We calculated the transverse speed of sound and elastic constant C44 of 13 crystals that contain platinum with SevenNet-0. The calculations were run in SevenNet, and the results are collected in the table below.

| crystal | structure | transverse speed of sound (km/s) | C44 (GPa) |
|---|---|---|---|
| Cr5Ni4Pt | P4/mmm | 2.71 | 105 |
| Co2NiPt | I4/mmm | 2.05 | 77 |
| Al2CoPtRu2 | P4mm | 2.03 | 69 |
| CoNiPt | P3m1 | 2.36 | 68 |
| Co2Cu4PdPt | P4mm | 2.02 | 59 |
| YPt3 | Cu3Au type | 1.68 | 51 |
| CoPdPt | P3m1 | 2.16 | 51 |
| ThPt3 | Cu3Au type | 1.45 | 37 |
| ScPt | CsCl type | 0.87 | 26 |
| Al3CuPt | P3m1 | 1.95 | 21 |
| Sc2PdPtBi2 | R3m | 1.38 | 17 |
| CoNi3Pt8 | Pm-3m | 1.17 | 14 |
| PdPtTe2 | P-3m1 | 0.90 | 7 |

The elastic constant C44 ranges from 7 GPa for PdPtTe2 to 105 GPa for Cr5Ni4Pt. The elastic constant C44 and the transverse speed of sound tend to go together here. Where the elastic constant C44 is higher, the transverse speed of sound is mostly higher as well. One exception is Co2NiPt. Its elastic constant C44 is higher than that of CoNiPt (77 GPa against 68 GPa), yet its transverse speed of sound is lower (2.05 km/s against 2.36 km/s). The same departure from the tendency also appears for Al2CoPtRu2 and CoPdPt: the elastic constant C44 of Al2CoPtRu2 is higher (69 GPa versus 51 GPa), but its transverse speed of sound is lower, at 2.03 km/s compared with 2.16 km/s. Averaged over the 4 crystals that contain nickel, the elastic constant C44 is 66 GPa, compared with 38 GPa for the rest.